## Crystals that contain zinc, calculated effective hole mass and band gap

Calculations with EV93 in VASP were performed for 6 crystals that contain zinc, and the resulting effective hole mass and band gap are collected in the table below. All calculations were performed on structures previously relaxed with HSE06. Unlike the other columns, the mean atomic mass was not calculated but derived from the formula. It cannot be concluded from these calculations that all of the crystals listed can be made, since some exist only on paper.

| crystal | hole mass (mₑ) | mean atomic mass (u) | band gap (eV) |
|---|---|---|---|
| ZnIn4As4S (R3m) | 0.108 | 85.6 | 0.359 |
| Zn2HgSe3 (P1) | 0.503 | 94.7 | 0.618 |
| ZnGa4As4S (R3m) | 0.182 | 67.6 | 1.073 |
| Zn2HgS3 (P1) | 0.623 | 71.3 | 1.176 |
| Sc4ZnAs4S (R3m) | 2.400 | 57.7 | 1.612 |
| ZnAl4As4S (R3m) | 0.354 | 50.5 | 1.940 |

In this set, the band gap is largest for ZnAl4As4S and smallest for ZnIn4As4S, with values of 1.940 eV and 0.359 eV. A larger band gap tends to go with a lower mean atomic mass in this table.

Zn2HgSe3 and ZnIn4As4S run against this tendency. Although Zn2HgSe3 has the larger band gap (0.618 eV, compared with 0.359 eV for ZnIn4As4S), its mean atomic mass of 94.7 u is higher than the 85.6 u of ZnIn4As4S. Along ZnAl4As4S 1.940 eV, ZnGa4As4S 1.073 eV, ZnIn4As4S 0.359 eV, where only one element moves down its group, each step is accompanied by a fall in the band gap.